**Calculated lattice parameter a, elastic constant C33, Poisson's ratio and elastic constant C13 for crystals with the rutile structure that contain oxygen**

The table below lists the lattice parameter a, elastic constant C33, Poisson's ratio and elastic constant C13 of 6 crystals with the rutile structure that contain oxygen, all calculated with PBE in CP2K.

| crystal | a (Å) | C33 (GPa) | Poisson's ratio | C13 (GPa) |
|---|---|---|---|---|
| TeO2 | 5.13 | 242 | 0.3480 | 116 |
| SnO2 | 4.85 | 343 | 0.2842 | 110 |
| HfO2 | 4.83 | 481 | 0.2889 | 146 |
| WO2 | 4.98 | 509 | 0.2746 | 153 |
| RuO2 | 4.53 | 525 | 0.3309 | 188 |
| SiO2 | 4.23 | 678 | 0.2044 | 174 |

The largest lattice parameter a in the table was found for TeO2 (5.13 Å), the smallest lattice parameter a for SiO2 (4.23 Å). Across the table, the elastic constant C33 was generally lower for crystals whose lattice parameter a was larger. Comparing WO2 with SnO2 went against the tendency: the lattice parameter a of WO2 was larger (4.98 Å against 4.85 Å), yet its elastic constant C33 was higher (509 GPa against 343 GPa).